## Change in volume per atom, distance to the site's neighbours and maximum gap near the Fermi level in silicon-doped crystals

Here are 6 silicon-doped crystals, each with its change in volume per atom, distance to the site's neighbours and maximum gap near the Fermi level as calculated by PBEsol. The calculations were run in the unnamed plane-wave code.

| crystal | crystal structure | defect | change in volume (%) | mean distance to neighbours (Å) | max. gap near the Fermi level (eV) |
|---|---|---|---|---|---|
| ZnSnP2 | I-42d | Si-doped, cell of 32 atoms | 0.29 | 2.473 | 0.55 |
| YNbGe2O8 | I-4 | Si-doped, cell of 24 atoms | -1.66 | 1.679 | 2.72 |
| AlGa5As3P3 | Pm | Si-doped, cell of 24 atoms | -0.18 | 2.390 | 0.85 |
| Al2PbO4 | Ama2 | Si-doped, cell of 42 atoms | -0.58 | 1.637 | 3.75 |
| AlGa4InAs6 | Cm | Si-doped, cell of 36 atoms | -0.13 | 2.425 | 0.41 |
| LiC2O2 | C2/m | Si-doped, cell of 50 atoms | 1.47 | 1.562 | 1.56 |

Of all the crystals in the table, Si-doped ZnSnP2 has the largest distance to the site's neighbours, at 2.473 Å, and Si-doped LiC2O2 has the smallest, at 1.562 Å. On the whole, the maximum gap near the Fermi level and the distance to the site's neighbours move in opposite directions: where the maximum gap near the Fermi level is larger, the distance to the site's neighbours is usually smaller. The tendency does not hold everywhere. Compared with Si-doped AlGa4InAs6, Si-doped ZnSnP2 has a larger maximum gap near the Fermi level (0.55 eV against 0.41 eV) but a larger distance to the site's neighbours (2.473 Å against 2.425 Å).